## Surface energy and mean nearest-neighbour distance computed for films that contain magnesium

The table below lists the surface energy and mean nearest-neighbour distance of 11 films that contain magnesium, all calculated with PET-OMAD-S+D3(BJ) in UPET.

| crystal | crystal structure | film | surface energy (J/m²) | mean nearest-neighbour distance (Å) |
|---|---|---|---|---|
| Mg3ZnO4(11-20) | R-3m | 7.5 Å | 2.652 | 2.03 |
| Mg3Zn2HgO6(100) | C2 | 4.9 Å | 1.488 | 1.91 |
| MgZn3O4(010) | Cm | 6.6 Å | 1.466 | 1.90 |
| Mg2Sn3O8(100) | C2/m | 9.9 Å | 0.859 | 1.99 |
| Mg3P2(111) | Pn-3m | 3.5 Å | 0.837 | 2.42 |
| Mg5SeS4(11-20) | R3m | 6.0 Å | 0.822 | 2.39 |
| Mg4CdS5(100) | I-4m2 | 8.1 Å | 0.793 | 2.39 |
| MgS(001) | rock salt | 10.4 Å | 0.790 | 2.53 |
| Sr2MgB2S6(100) | C2/m | 14.5 Å | 0.757 | 2.08 |
| Mg2CdSe3(010) | Cc | 12.7 Å | 0.630 | 2.53 |
| MgCdTe2(110) | I-42d | 6.9 Å | 0.523 | 2.73 |

Of the crystals in the table, Mg3ZnO4(11-20) has the highest surface energy (2.652 J/m²) and MgCdTe2(110) the lowest surface energy (0.523 J/m²). There is a tendency for a larger mean nearest-neighbour distance to go with a lower surface energy. It is a tendency, not a strict rule. Compare Mg3P2(111) with Sr2MgB2S6(100): the mean nearest-neighbour distance is 2.42 Å for Mg3P2(111) and 2.08 Å for Sr2MgB2S6(100), so Mg3P2(111) has the larger mean nearest-neighbour distance. Even so, its surface energy of 0.837 J/m² is higher than the 0.757 J/m² of Sr2MgB2S6(100). Averaged over the 3 crystals that contain zinc, the surface energy is 1.869 J/m². For the remaining crystals the mean is 0.751 J/m².